# Crystals that contain titanium: mean nearest-neighbour distance and density

This table holds calculated mean nearest-neighbour distance and density for 16 crystals that contain titanium. The method is PET-OMat-S, the program UPET 0.3.1. The formula alone fixes the mean atomic mass, so it is not a result of the calculations.

```
crystal     structure  mean nearest-neighbour distance (Å)  density (g/cm³)  mean atomic mass (u)
HfTi2Si2       I4/mmm                                 2.52             6.65                 66.08
Ti3Ru7W3          R3m                                 2.59            11.76                107.89
Ti2TaC3          Immm                                 2.18             8.20                 52.12
Ca2Ti2MnO8       C2/m                                 1.99             3.70                 27.60
TiMn2BiO6          R3                                 2.03             6.22                 46.27
Sr2TiPbO6        P4mm                                 2.11             5.74                 52.63
TiW4             R-3m                                 2.73            16.18                156.65
HfTiSi2O8       I-4m2                                 1.71             5.41                 34.21
Ba2TiOF6           Cc                                 2.19             4.65                 45.25
HfTi2MoO8        C222                                 2.00             5.39                 41.51
TiNiPtRu         P4mm                                 2.59            11.90                100.68
ZrHf2TiO8          P1                                 2.00             7.52                 52.01
Ti2PbCN2         P3m1                                 2.15             7.38                 57.16
Ti3NbC4         P-43m                                 2.06             4.35                 35.57
TiV3O8           Immm                                 1.93             4.37                 27.39
SrLa2TiO6         R32                                 2.10             4.77                 50.93
```

Of all entries, TiW4 has the highest density (16.18 g/cm³) and Ca2Ti2MnO8 the lowest (3.70 g/cm³). The density mostly rises with the mean atomic mass: a higher mean atomic mass tends to mean a higher density.

One exception is HfTi2Si2. Its mean atomic mass is higher than that of Ti2TaC3, 66.08 u against 52.12 u, but its density is lower, 6.65 g/cm³ against 8.20 g/cm³. Although its atoms are heavier, HfTi2Si2 is less dense than Ti2TaC3, because they take up more room: 16.51 Å³ per atom against 10.56 Å³. Density is mean atomic mass over volume per atom, so the larger volume outweighs the extra mass. Ba2TiOF6 and HfTiSi2O8 also run against the tendency, since the mean atomic mass is higher for Ba2TiOF6 (45.25 u against 34.21 u) but the density of Ba2TiOF6 (4.65 g/cm³) is lower than that of HfTiSi2O8 (5.41 g/cm³). The lower density of Ba2TiOF6 compared with HfTiSi2O8 comes from its volume per atom, 16.16 Å³ against 10.50 Å³. This more than offsets its heavier atoms. The 9 crystals that contain oxygen have a mean density of 5.31 g/cm³, the others one of 9.49 g/cm³.